### Computed work function and mean nearest-neighbour distance for films with (001) faces

Calculation setup: PBE, code VASP. The table gives work function and mean nearest-neighbour distance for 7 films with (001) faces.

| crystal | crystal structure | film | work function (eV) | mean nearest-neighbour distance (Å) |
|---|---|---|---|---|
| CdO(001) | rock salt | 21.5 Å | 4.99 | 2.39 |
| In(001) | – | 12 Å, In at the surface | 3.88 | 3.37 |
| Cu4GeSb(001) | – | 12 Å, Ge at the surface | 4.44 | 2.56 |
| Na4IrO4(001) | I4/m | 9.5 Å | 3.35 | 2.10 |
| TaNbSi4(001) | – | 9 Å, Nb at the surface | 4.13 | 2.57 |
| CoNiAs2(001) | Pnnm | 3.6 Å | 4.85 | 2.33 |
| HfTaWC3(001) | – | 10 Å, W at the surface | 4.69 | 2.19 |

The largest work function in the table belongs to CdO(001) (4.99 eV), the smallest to Na4IrO4(001) (3.35 eV). There is no discernible trend of work function with mean nearest-neighbour distance among these entries.